### Calculated elastic constant C13 and basal-plane phonon-limited resistivity at 300 K for crystals of space group R-3m

We ran PBEsol calculations in the unnamed code for 11 crystals of space group R-3m, and the table shows the resulting elastic constant C13 and basal-plane phonon-limited resistivity at 300 K.

```
crystal   C13 (GPa)  basal-plane phonon-limited resistivity at 300 K (μΩ cm)
Li5Zr2           14                                                     80.2
ZrTaGe2         122                                                     46.0
HfNbSi2         124                                                     43.6
Mg2Ni3B          84                                                     41.8
ZrNiSi4          81                                                     41.0
Ta2Al3Co        113                                                     39.7
Sc2GeTe          54                                                     19.1
TaAlC2          134                                                     16.9
Sc2PSe           63                                                     14.3
Ti2GaC           69                                                     11.4
Cu5Pt3          143                                                      8.2
```

We see no clear connection between basal-plane phonon-limited resistivity at 300 K and elastic constant C13 across these crystals.